Computed elastic constant C13, volume per atom, longitudinal speed of sound and Poisson's ratio of crystals that contain copper

This table gives calculated values of the elastic constant C13, volume per atom, longitudinal speed of sound and Poisson's ratio for 13 crystals that contain copper. All values come from PET-OMAD-S calculations run in UPET 0.3.1.

```
crystal             C13 (GPa)  volume per atom (Å³)  longitudinal speed of sound (km/s)  Poisson's ratio
MgZnCu6 (P4/mmm)          104                 12.26                               4.813            0.315
CuScO2 (P6_3/mmc)         103                 12.55                               6.284            0.400
Cu2AgIr (P3m1)            108                 13.51                               4.520            0.344
InCuO2 (R-3m)             102                 13.65                               5.246            0.385
CuRuMo2 (P4mm)            209                 13.94                               5.523            0.403
NiCuSn (I4/mmm)           109                 14.39                               4.554            0.338
Li6GaCu (P-6m2)            10                 15.45                               3.957            0.330
InCuAu2 (P3m1)            111                 16.96                               3.251            0.412
CuSiAsS (R3m)              42                 18.73                               5.487            0.301
In4CuAg (I422)             54                 20.50                               3.214            0.383
CuBr (wurtzite)            43                 21.80                               3.494            0.414
Ba2CuIO2 (R-3m)            26                 27.06                               3.382            0.355
TiCu2HgTe4 (I-42m)         50                 28.30                               3.153            0.424
```

The volume per atom ranges from 12.26 Å³ for MgZnCu6 to 28.30 Å³ for TiCu2HgTe4. Crystals with a larger volume per atom tend to have a lower longitudinal speed of sound. Not every pair fits. Take CuSiAsS (volume per atom 18.73 Å³, longitudinal speed of sound 5.487 km/s) and Cu2AgIr (volume per atom 13.51 Å³, longitudinal speed of sound 4.520 km/s): CuSiAsS has the larger volume per atom, yet its longitudinal speed of sound is higher.